We start from 11 crystals of space group I-4m2. For each of them the table gives the maximum zone-centre phonon frequency without LO shift, formation energy and minimum optical phonon frequency, calculated at the PET-MAD-S 1.6 level with UPET.

```
crystal	max. phonon at Γ, no LO shift (cm⁻¹)	formation energy (eV/atom)	min. optical phonon at Γ (cm⁻¹)
HfTi2TaN4	559	-1.7302	-67.6
LaPdRuSn2	211	-0.5726	59.2
Al3Ga2As4P	432	-0.5652	63.6
TiBN2Cl	1586	-1.0348	119.6
Sc2AlInN4	624	-1.3449	-160.5
Ge4Sn	270	0.0334	46.9
KScF4	581	-3.7420	-159.6
ZnHg4Se5	197	-0.3699	18.9
ZrBN2Cl	1696	-1.3841	160.7
HfBN2Cl	1707	-1.3849	150.6
MgScTe2I	276	-1.0900	-78.8
```

Crystals with a higher maximum zone-centre phonon frequency without LO shift mostly have a lower formation energy, although this is a tendency rather than a strict rule. A counterexample is found in TiBN2Cl and HfTi2TaN4: 1586 cm⁻¹ against 559 cm⁻¹ in maximum zone-centre phonon frequency without LO shift, so TiBN2Cl has the higher maximum zone-centre phonon frequency without LO shift, but -1.0348 eV/atom against -1.7302 eV/atom in formation energy, so its formation energy is higher. If we take only the 3 crystals that contain scandium, we find a mean formation energy of -2.0590 eV/atom, compared with -0.8760 eV/atom for all others. Before using a structure, check its phonon table. Any negative frequency there is an imaginary frequency, so the structure would not be stable in the form shown. These results do not establish that each crystal can be made. Some of the structures here exist only on paper.